The table lists the volume per atom and density of 9 crystals of space group I4/mmm, calculated with r2SCAN+D3(BJ) in VASP. The formula, not the calculation, gives the mean atomic mass.

| crystal | mean atomic mass (u) | volume per atom (Å³) | density (g/cm³) |
|---|---|---|---|
| LiCl | 21.20 | 19.3 | 1.825 |
| Ca4CI4 | 75.55 | 29.2 | 4.302 |
| Sr2CuBr2O2 | 61.51 | 19.5 | 5.249 |
| Ca4Bi2O | 84.90 | 26.0 | 5.416 |
| Sb3S3O2 | 61.68 | 18.7 | 5.468 |
| Ba2PbO4 | 77.98 | 17.6 | 7.351 |
| LaCd4 | 117.71 | 25.1 | 7.788 |
| Gd2CuO4 | 63.15 | 12.6 | 8.305 |
| CuBi2O4 | 77.93 | 13.6 | 9.513 |

The largest volume per atom belongs to Ca4CI4 (29.2 Å³), the smallest volume per atom to Gd2CuO4 (12.6 Å³). A higher density tends to go with a smaller volume per atom. Against this, Ca4Bi2O has a higher density than LiCl (5.416 g/cm³ against 1.825 g/cm³) but a larger volume per atom (26.0 Å³ against 19.3 Å³). Compared with LiCl, Ca4Bi2O has a larger volume per atom yet a higher density. The cause is its higher mean atomic mass, 84.90 u against 21.20 u.